For 16 crystals that contain chlorine, the following table gives the Poisson's ratios as calculated with PBEsol in GPAW. The mean atomic mass is fixed by the formula, so it is not a calculated result like the rest.

```
crystal      structure  mean atomic mass (u)  Poisson's ratio
K4Na4AsPCl2         Pm                  35.4           0.2899
Cs3AgCl4         Pm-3m                  81.1           0.3264
SrCl2         fluorite                  52.8           0.3275
K2CuPCl6         Fm-3m                  38.5           0.3229
SnSbClO2          Cmcm                  61.6           0.2942
Cs2NaLaCl6       Fm-3m                  64.0           0.2888
Cs2NaScCl6       Fm-3m                  54.6           0.2616
LiBiPCl         Pmn2_1                  70.6           0.2477
Li2CdCl4        spinel                  38.3           0.3596
Cs2NaInCl6       Fm-3m                  61.6           0.2670
CsSrCl3           Cmcm                  65.4           0.3197
Tl2BrCl         P4/mmm                 131.0           0.3246
Sr2PCl            R-3m                  60.4           0.2452
Ca2AsCl           R-3m                  47.6           0.2571
Li3BrCl2        I4/mmm                  28.6           0.2307
Li4ZnCdCl8       F-43m                  34.9           0.3373
```

For these crystals, the Poisson's ratio and the mean atomic mass appear to vary independently of each other. With Poisson's ratio values of 0.3229 and 0.3246, K2CuPCl6 and Tl2BrCl are hard to tell apart, but their mean atomic mass of 38.5 u and 131.0 u sets them clearly apart. The Poisson's ratio ranges from 0.2307 for Li3BrCl2 up to 0.3596 for Li2CdCl4.